**Crystals that contain ruthenium compared by Grüneisen parameter, longitudinal speed of sound, density and mean nearest-neighbour distance**

This table contains calculated values of Grüneisen parameter, longitudinal speed of sound, density and mean nearest-neighbour distance for 18 crystals that contain ruthenium. All calculations were done in UPET 0.3.1 using PET-OMAD-S.

\begin{tabular}{lrrrrr}
\hline
crystal & structure & Grüneisen parameter at 300 K & longitudinal speed of sound (km/s) & density (g/cm³) & mean nearest-neighbour distance (Å) \\
\hline
VRuN & P4/nmm & 2.3 & 7.5 & 9.002 & 2.01 \\
VRuSi & half-Heusler & 2.0 & 6.2 & 6.628 & 2.45 \\
ScRu & CsCl type & 1.6 & 5.2 & 7.655 & 2.74 \\
In2Ru & Fddd & 2.2 & 4.3 & 10.183 & 2.78 \\
Al2Ru & Fddd & 1.6 & 6.8 & 6.269 & 2.57 \\
PdRu3 & Cu3Au type & 2.7 & 6.4 & 12.506 & 2.68 \\
TiRu2Si & P4/mmm & 1.9 & 6.9 & 8.833 & 2.57 \\
Sc2CuRu & P4/mmm & 1.6 & 5.3 & 6.551 & 2.76 \\
Al3Rh2Ru & P-3m1 & 1.8 & 6.5 & 8.213 & 2.57 \\
HfNiRuSi2 & I-4m2 & 2.0 & 5.7 & 9.266 & 2.43 \\
Al3NiIrRu & P4mm & 1.9 & 6.0 & 9.384 & 2.53 \\
RuSiO4 & I4\_1md & 1.2 & 8.8 & 5.869 & 1.81 \\
PtRu & P4/mmm & 2.6 & 5.5 & 17.420 & 2.70 \\
LaRu2As2 & I4/mmm & 2.7 & 4.7 & 8.905 & 2.59 \\
RuB2 & Fddd & 1.0 & 8.3 & 7.759 & 2.01 \\
CaRu2As2 & I4/mmm & 1.8 & 4.9 & 7.341 & 2.58 \\
Ga2CoRu & P4/mmm & 2.1 & 5.6 & 9.980 & 2.52 \\
Ti2BeRu & P4/mmm & 1.6 & 6.2 & 6.325 & 2.60 \\
\hline
\end{tabular}

A higher longitudinal speed of sound usually goes together with a smaller mean nearest-neighbour distance in this table. This does not hold for Al2Ru and HfNiRuSi2: Al2Ru has the higher longitudinal speed of sound of the two, 6.8 km/s compared with 5.7 km/s, while its mean nearest-neighbour distance of 2.57 Å is larger than the 2.43 Å of HfNiRuSi2. The longitudinal speed of sound is highest for RuSiO4 (8.8 km/s) and lowest for In2Ru (4.3 km/s).